Table of minimum optical phonon frequency, Poisson's ratio and shear modulus: crystals that contain iodine

The table lists the minimum optical phonon frequency, Poisson's ratio and shear modulus of 17 crystals that contain iodine, calculated with PET-MAD-S 1.6+D3(BJ) in UPET.

```
crystal            min. optical phonon at Γ (cm⁻¹)  Poisson's ratio  shear modulus (GPa)
HfPI (P3m1)                                   85.3             0.20                   22
SrCaSbI (P4/mmm)                              48.4             0.22                   25
ZrPI (P3m1)                                   95.5             0.23                   21
ZnAl2P2I2 (Fmm2)                              66.6             0.23                   16
ScSbI6 (R3)                                   41.2             0.24                    8
AsTeI (P3m1)                                  68.4             0.24                   14
BiSbI6 (R3)                                   38.3             0.24                    7
PTeI (P3m1)                                   70.0             0.25                   16
CaCdI4 (P2/m)                                 45.8             0.26                    8
ZnCdSb3I (Cc)                                 31.4             0.26                   17
SnPb3I8 (P2/m)                                20.2             0.27                    7
BiSbS2I2 (Pmc2_1)                             28.5             0.28                   11
Bi4Se3SI4 (Pm)                                24.9             0.29                    9
Ga2Te2ICl (P2/m)                              12.8             0.31                    8
SrCaI2F2 (R-3m)                               17.6             0.31                   10
ZnCdAsI (R3m)                                 42.6             0.34                   12
Ag4I3Cl (Pm-3m)                              -39.1             0.37                   12
```

- The minimum optical phonon frequency ranges from -39.1 cm⁻¹ for Ag4I3Cl to 95.5 cm⁻¹ for ZrPI.
- As the Poisson's ratio increases, the minimum optical phonon frequency mostly decreases.
- The tendency fails for ZnCdAsI and SnPb3I8. Although ZnCdAsI has the higher Poisson's ratio, 0.34 against 0.27, its minimum optical phonon frequency of 42.6 cm⁻¹ is higher than the 20.2 cm⁻¹ of SnPb3I8.
- Of the crystals listed, 4 contain phosphorus. Their mean minimum optical phonon frequency is 79.3 cm⁻¹, while that of the others is 29.3 cm⁻¹.

The table reports imaginary phonon frequencies as negative numbers. Where one appears, the structure is not stable in this form.